### Defect formation energy and maximum gap near the Fermi level across silicon vacancies

Here are defect formation energy and maximum gap near the Fermi level for 9 silicon vacancies. All values come from PBEsol calculations run in Quantum ESPRESSO.

```
crystal,crystal structure,defect,defect formation energy (eV),max. gap near the Fermi level (eV)
SiC,R3m,"Si vacancy (site 2 of 5), cell of 39 atoms",6.75,0.36
TiSi2C3,P3m1,"Si vacancy (site 2 of 4), cell of 47 atoms",6.86,0.39
TiSiC2,P3m1,"Si vacancy, cell of 35 atoms",5.11,0.51
Si5SnN8,Pm,"Si vacancy (site 2 of 5), cell of 27 atoms",7.24,1.74
Li2TiSiO5,P4/nmm,"Si vacancy, cell of 35 atoms",15.04,2.20
SiGeO4,I-4,"Si vacancy, cell of 29 atoms",12.08,3.28
ZrHfSi2O8,I-4m2,"Si vacancy (site 2 of 2), cell of 35 atoms",15.40,3.78
SiO2,P3_121,"Si vacancy, cell of 26 atoms",7.72,3.83
LiSi2N3,Cmc2_1,"Si vacancy, cell of 35 atoms",11.67,4.02
```

Roughly speaking, maximum gap near the Fermi level follows defect formation energy: a higher defect formation energy mostly goes with a larger maximum gap near the Fermi level. Not every pair follows it. For the Si vacancy in Li2TiSiO5 the defect formation energy is 15.04 eV and for the Si vacancy in SiO2 it is 7.72 eV, but the maximum gap near the Fermi level of the Si vacancy in Li2TiSiO5 (2.20 eV) is smaller than that of the Si vacancy in SiO2 (3.83 eV). All defects here are neutral. Their energies refer to atoms exchanged with the pure elements.